## Computed distance to the site's neighbours, gap between filled and empty levels and change in volume per atom for a set of point defects in crystals that contain oxygen

Using the unnamed code, we computed the distance to the site's neighbours, gap between filled and empty levels and change in volume per atom of 12 point defects in crystals that contain oxygen at the r2SCAN level. The results are listed in the table.

| crystal | crystal structure | defect | mean distance to neighbours (Å) | gap between filled and empty levels (eV) | change in volume (%) |
|---|---|---|---|---|---|
| Mg3Zn2O5 | I4/mmm | 10% In | 2.19 | 0.000 | 2.6 |
| Al2O3 | R-3c | 16.7% Br | 2.69 | 0.000 | 32.8 |
| GaAgO2 | R-3m | 25% Hg | 2.24 | 0.000 | 2.5 |
| LuVO4 | I4_1/a | Sn-doped, cell of 24 atoms | 1.95 | 0.000 | 2.7 |
| CrFeO3 | R-3 | Cd-doped, cell of 40 atoms | 2.12 | 0.000 | 1.6 |
| BaCu2O2 | I4_1/amd | P-doped, cell of 30 atoms | 2.10 | 0.211 | 4.2 |
| YNbO4 | P2/c | Zr-doped, cell of 24 atoms | 2.23 | 0.296 | −2.5 |
| Ag2O3 | Fdd2 | 12.5% In | 2.15 | 0.424 | 0.7 |
| LiTaO3 | R3c | Nb-doped, cell of 40 atoms | 2.19 | 0.601 | 1.5 |
| Mg2V2O7 | C2/m | F-doped, cell of 33 atoms | 1.96 | 0.610 | 0.6 |
| InAgO2 | R-3m | Ga-doped, cell of 28 atoms | 2.02 | 0.753 | −2.9 |
| Ga4GeO8 | C2/m | Se-doped, cell of 39 atoms | 2.39 | 2.544 | 2.1 |

The distance to the site's neighbours ranges from 1.95 Å for Sn-doped LuVO4 to 2.69 Å for Al2O3 with 16.7% Br. The distance to the site's neighbours and the change in volume per atom vary largely independently of one another in the present data.